The table lists 10 antimony-doped crystals. For each one it gives the substitution energy and maximum gap near the Fermi level. All values were calculated with PBEsol in VASP.

```
crystal     crystal structure                                                                 defect  substitution energy (eV)  max. gap near the Fermi level (eV)
Ti3Si3N8                  P-6                                             Sb-doped, cell of 28 atoms                      5.76                                1.80
Ag5PS4Cl2                Amm2                                             Sb-doped, cell of 36 atoms                      1.60                                0.48
SiGe2                    C2/m    Sb-doped, +0.5% biaxial strain in the (001) plane, cell of 36 atoms                      0.78                                0.39
Si7Ge5                     R3                                             Sb-doped, cell of 24 atoms                      0.95                                0.23
Si2Ge3                    R3m                                             Sb-doped, cell of 30 atoms                      1.01                                0.23
La3CuGeSe7               P6_3                                             Sb-doped, cell of 24 atoms                      2.53                                0.88
Li3Bi                P6_3/mmc                                             Sb-doped, cell of 24 atoms                     -0.34                                0.37
SiGeSn2O8                Cmmm                                             Sb-doped, cell of 24 atoms                      1.77                                0.76
HgTe                   P3_221  Sb-doped, +2.25% biaxial strain in the (0001) plane, cell of 24 atoms                      0.61                                0.26
ZrSnSe4                     –                                      Sb-doped, sheet, cell of 36 atoms                      0.20                                0.25
```

Crystals with a higher substitution energy mostly have a larger maximum gap near the Fermi level as well. The rule is not strict, though. The tendency does not hold for Sb-doped Si7Ge5 and Sb-doped Li3Bi. With 0.95 eV against -0.34 eV, Sb-doped Si7Ge5 has the higher substitution energy, but with 0.23 eV against 0.37 eV, its maximum gap near the Fermi level is smaller.

Two points about the defects. They are neutral, and their energies are for atoms exchanged with the pure elements.